Transverse speed of sound, bulk modulus and lattice parameter c computed for crystals of space group Pmm2

The table listed the transverse speed of sound, bulk modulus and lattice parameter c of 7 crystals of space group Pmm2, calculated with PBEsol in the unnamed plane-wave code.

| crystal | transverse speed of sound (km/s) | bulk modulus (GPa) | c (Å) |
|---|---|---|---|
| Ti3NbSi4 | 4.26 | 155 | 4.9524 |
| Ti3WSi4 | 3.19 | 164 | 4.8255 |
| TiTaMo2Si4 | 3.49 | 189 | 5.1395 |
| In2SbAs | 2.01 | 48 | 6.2729 |
| Ti3MoSi4 | 3.97 | 160 | 4.7958 |
| TiTaW2Si4 | 3.02 | 198 | 5.1512 |
| Ti3TaSi4 | 3.89 | 159 | 4.9557 |

A higher transverse speed of sound mostly went together with a smaller lattice parameter c. An exception was Ti3TaSi4: its transverse speed of sound of 3.89 km/s was higher than the 3.19 km/s of Ti3WSi4, yet its lattice parameter c, 4.9557 Å, was larger than that of Ti3WSi4, 4.8255 Å. Ti3NbSi4 showed the highest transverse speed of sound in the table (4.26 km/s), while the lowest transverse speed of sound, 2.01 km/s, was found for In2SbAs.